Calculated with PBE in VASP, the volume per atom and density of 9 crystals of two elements are set out below. The column of mean atomic mass follows directly from each formula rather than from the calculations.

| crystal | structure | mean atomic mass (u) | volume per atom (Å³) | density (g/cm³) |
|---|---|---|---|---|
| B3O | P6_3/mcm | 12 | 6.8 | 2.94 |
| Ti3S2 | R-3m | 42 | 15.9 | 4.33 |
| Si3F2 | R-3m | 24 | 18.8 | 2.16 |
| Au3Cl | Cu3Au type | 157 | 18.9 | 13.79 |
| Zr2Cl | P4/nmm | 73 | 19.9 | 6.07 |
| Li4Si | Im-3m | 11 | 20.2 | 0.92 |
| Na2Sr | I4/mmm | 45 | 42.8 | 1.73 |
| CsIn2 | fluorite | 121 | 51.1 | 3.93 |
| Sr3Bi | P-62m | 118 | 56.2 | 3.49 |

Where the mean atomic mass is higher, the density is generally higher too. The tendency does not hold for Na2Sr and B3O. Here the crystal with the higher mean atomic mass, Na2Sr (45 u against 12 u), has the lower density (1.73 g/cm³ against 2.94 g/cm³). The atoms of Na2Sr are heavier than those of B3O, yet Na2Sr is less dense. The explanation is the volume per atom, 42.8 Å³ for Na2Sr against 6.8 Å³ for B3O, since density is the mean atomic mass divided by that volume. The highest density in the table belongs to Au3Cl, at 13.79 g/cm³, and the lowest to Li4Si, at 0.92 g/cm³.